Below are the defect formation energy, density of states near the Fermi level and maximum shift of a host atom of 14 point defects in crystals that contain antimony. The values come from PBE calculations done in VASP, not from measurement.

| crystal | crystal structure | defect | defect formation energy (eV) | DOS within 0.4 eV of the Fermi level (states/eV per atom) | max. shift of a host atom (Å) |
|---|---|---|---|---|---|
| SbAs4 | C2/m | As-on-Sb antisite, cell of 30 atoms | -0.1 | 0.2 | 0.141 |
| AlInSbN | P3m1 | H interstitial, cell of 37 atoms | -0.3 | 0.2 | 0.598 |
| Pd2BiSb | P-6m2 | Sb-on-Pd antisite, cell of 32 atoms | 1.5 | 0.5 | 0.200 |
| GaInSbP | P3m1 | In-on-Sb antisite, cell of 36 atoms | 0.6 | 0.2 | 0.242 |
| AuSb2 | Pa-3 | Au-on-Sb antisite, cell of 24 atoms | 0.5 | 0.5 | 0.254 |
| La4Sb3 | I-43d | La interstitial, cell of 29 atoms | 2.4 | 0.9 | 0.317 |
| Na4PtRuSb4 | C2/m | Pt-on-Na antisite (15-fold site), cell of 30 atoms | 0.5 | 0.5 | 0.979 |
| InNi4Sb | P-6m2 | In-on-Sb antisite, cell of 36 atoms | 0.2 | 0.7 | 0.079 |
| ZrTiAl2Sb2 | F222 | Ti vacancy, cell of 35 atoms | 2.3 | 0.5 | 0.111 |
| Mg2GaIr4Sb | R-3m | Mg-on-Sb antisite, cell of 32 atoms | -2.0 | 0.2 | 0.060 |
| Cu2Sb | P4/nmm | Cu-on-Sb antisite, cell of 24 atoms | 0.9 | 0.3 | 0.135 |
| InAu2SnSb2 | R3m | Sb vacancy (10-fold site), cell of 23 atoms | 0.2 | 0.4 | 0.198 |
| Nb5Sb4 | I4/m | O interstitial, cell of 28 atoms | -2.5 | 0.5 | 0.277 |
| Ga2SbP | R3m | Sb interstitial, cell of 29 atoms | 2.8 | 0.1 | 1.850 |

In this table, the maximum shift of a host atom and the defect formation energy show no clear relation. Of all entries, the Sb interstitial in Ga2SbP has the largest maximum shift of a host atom (1.850 Å), while the Mg-on-Sb antisite in Mg2GaIr4Sb has the smallest (0.060 Å).